Let's look at 11 crystals of space group P-6m2 that contain fluorine. We use the unnamed code with PBEsol to calculate their formation energy, band gap and volume per atom, and the table sums them up. One column is not a calculated result: the mean atomic mass, which we read off the formula.

```
crystal,mean atomic mass (u),formation energy (eV/atom),band gap (eV),volume per atom (Å³)
HfGaAs2F,83.4,-0.864,0.000,20.204
HfGaP2F,65.8,-0.975,0.000,18.629
ScZn2Te3F,82.5,-1.022,0.000,20.637
Li2TaNbP2F2,48.5,-1.100,0.000,13.263
HfGaN2F,59.0,-1.231,1.562,12.069
La2HSe2F,76.0,-2.289,1.630,19.737
La2HSeSF,68.1,-2.342,1.700,18.942
La2HS2F,60.3,-2.397,1.794,18.176
KSrCO3F,29.4,-2.483,4.184,15.854
RbSrCO3F,36.0,-2.486,4.238,16.364
Lu2Cl3F3,64.2,-2.711,4.337,15.985
```

Averaging the band gap over the 3 crystals that contain hafnium gives 0.521 eV. Over the remaining crystals it gives 2.235 eV. When the band gap goes up, the formation energy mostly goes down.